Below are 11 films that contain nitrogen with their work function and mean nearest-neighbour distance, all calculated with PBE using VASP.

```
crystal	crystal structure	film	work function (eV)	mean nearest-neighbour distance (Å)
Zr2HfN3(010)	Pmmn	6.9 Å	2.19	2.21
Hf2TiN3(110)	I4/mmm	8.9 Å	2.25	2.14
ZrHfWN3(010)	Imm2	6.7 Å	2.95	2.17
LuTiN2(001)	–	10 Å, Ti at the surface	3.42	2.09
ZrTiN2(100)	Pmmn	9.3 Å	3.53	2.09
ZrMoN2(11-20)	P-6m2	6.0 Å	3.58	2.07
ZrNbN2(11-20)	P-6m2	9.2 Å	3.79	2.15
TiMoN2(11-20)	P-6m2	4.3 Å	3.84	1.98
V2CN(110)	P4/mmm	6.2 Å	3.96	2.00
Ti2CrN3(110)	–	9 Å, Cr at the surface	4.27	1.99
Ta3CN2(010)	Amm2	18.5 Å	4.45	2.08
```

Ta3CN2(010) has the largest work function in the table, 4.45 eV. Zr2HfN3(010) has the smallest work function, 2.19 eV. As a tendency, the work function is smaller where the mean nearest-neighbour distance is larger. The tendency does not hold for Ta3CN2(010) against TiMoN2(11-20). With a mean nearest-neighbour distance of 2.08 Å against 1.98 Å, Ta3CN2(010) still has a work function of 4.45 eV, which is larger than the 3.84 eV of TiMoN2(11-20). Averaged over the 3 crystals that contain hafnium, the work function is 2.46 eV, against 3.85 eV for the others.